Calculated density and formation energy for a set of crystals of space group P4/mmm

The table lists the density and formation energy of 7 crystals of space group P4/mmm, calculated at the PET-OMAD-S+D3(BJ) level with UPET 0.3.1.

```
crystal     density (g/cm³)  formation energy (eV/atom)
NaLiCl2                 2.3                     -1.9245
CsRbBa2Cl6              2.9                     -2.3169
CsRbSn2Cl6              3.5                     -1.5436
CsRbPb2Cl6              4.1                     -1.5702
Rb2GeSnBr6              4.2                     -1.3448
ScAlN2                  4.3                     -1.6891
ScInN2                  6.7                     -1.0199
```

- The formation energy generally follows the density, being higher in crystals whose density is higher.
- A counterexample is given by ScAlN2 and CsRbSn2Cl6. With a density of 4.3 g/cm³, ScAlN2 exceeds CsRbSn2Cl6 (3.5 g/cm³) in this respect, but its formation energy, -1.6891 eV/atom, is lower than the -1.5436 eV/atom found for CsRbSn2Cl6.
- For the 4 entries that contain chlorine, the mean density amounts to 3.2 g/cm³, as against 5.1 g/cm³ for the rest.
- Of all entries, ScInN2 shows the highest density, 6.7 g/cm³, whereas the density of NaLiCl2, 2.3 g/cm³, is the lowest.